The table summarizes AM05 results from SIESTA for the density of states near the Fermi level and work function of 8 films that contain cobalt. The crystal structures had been relaxed beforehand with PBEsol.

| crystal | crystal structure | film | DOS within 0.2 eV of the Fermi level (states/eV per atom) | work function (eV) |
|---|---|---|---|---|
| Nb4CoSi(101) | P4/mcc | 5.8 Å | 1.1 | 3.65 |
| CoNi(10-10) | R-3m | 4.9 Å | 1.4 | 4.27 |
| CoGe(110) | CsCl type | 10.2 Å | 0.7 | 4.48 |
| Co5Pd(110) | P4/mmm | 7.2 Å | 1.2 | 4.50 |
| Fe2Co(010) | Fmmm | 4.0 Å | 0.9 | 4.57 |
| CoMo(101) | P4/mmm | 12.8 Å | 1.0 | 4.73 |
| CoCu(100) | C2/m | 16.2 Å | 0.9 | 4.76 |
| CoPt(001) | Pmma | 13.7 Å | 1.2 | 5.28 |

Knowing the work function of a crystal here tells us little about its density of states near the Fermi level. At one end of the range sits CoPt(001), with a work function of 5.28 eV. At the other end is Nb4CoSi(101), with 3.65 eV.